Below, the table shows the band gap, refractive index and mean nearest-neighbour distance of 19 crystals that contain silicon, as we calculate them with PBE in VASP 6.6.1. The formula of each crystal fixes its mean atomic mass, so this column is not a result of the calculations. Measured band gaps are usually larger than those that PBE predicts.

| crystal | mean atomic mass (u) | band gap (eV) | long-wavelength refractive index | mean nearest-neighbour distance (Å) |
|---|---|---|---|---|
| SiC2N4 (Pn-3m) | 15.4 | 4.249 | 1.6 | 1.28 |
| MgSiN2 (R-3m) | 20.1 | 4.169 | 2.3 | 2.00 |
| TiSiO4 (P-6m2) | 23.3 | 3.809 | 1.6 | 1.67 |
| Si2GeN4 (I-42d) | 26.4 | 3.108 | 2.2 | 1.77 |
| SiGeO4 (Pnc2) | 27.5 | 2.931 | 2.0 | 1.80 |
| ZrSi2N4 (I-42d) | 29.1 | 2.776 | 2.6 | 1.80 |
| ZrSiO4 (P321) | 30.6 | 4.659 | 1.6 | 1.77 |
| ZrSiO4 (P-42_1m) | 30.6 | 2.734 | 2.1 | 1.85 |
| Si9Ge (I-4) | 32.5 | 0.600 | 3.7 | 2.37 |
| ScInSiGeO7 (P1) | 33.9 | 3.144 | 1.9 | 1.77 |
| SiGeSnO6 (P1) | 35.0 | 2.859 | 1.7 | 1.71 |
| SnSiO4 (Pnc2) | 35.1 | 2.077 | 2.1 | 1.77 |
| SnSiO4 (C222_1) | 35.1 | 2.936 | 1.6 | 1.69 |
| SnSiO4 (F-43m) | 35.1 | 2.768 | 1.5 | 1.67 |
| SiGe3C4 (P-43m) | 36.8 | 1.766 | 2.8 | 1.94 |
| YTaSi2O8 (I-4m2) | 37.8 | 3.336 | 2.0 | 1.73 |
| SiSb2O7 (P6_3/m) | 38.4 | 1.771 | 1.9 | 1.83 |
| HfSiO4 (P2_1/m) | 45.1 | 4.675 | 2.0 | 1.75 |
| HfSiC2 (R3m) | 57.6 | 1.257 | 3.4 | 1.98 |

Of all the crystals here, Si9Ge shows the highest refractive index, at 3.7, while SnSiO4 (F-43m) shows the lowest refractive index, at 1.5. The mean nearest-neighbour distance and the refractive index mostly rise together: a larger mean nearest-neighbour distance usually comes with a higher refractive index. The trend breaks for SiSb2O7 and Si2GeN4. Although the mean nearest-neighbour distance of SiSb2O7 is larger (1.83 Å, compared with 1.77 Å for Si2GeN4), the refractive index of SiSb2O7 is lower (1.9, compared with 2.2). For the refractive index, we find a mean of 1.8 among the 12 crystals that contain oxygen and a mean of 2.7 among the others. ZrSi2N4 and ZrSiO4 (P321) have nearly the same mean nearest-neighbour distance (1.80 Å and 1.77 Å), but their refractive indices differ clearly (2.6 and 1.6).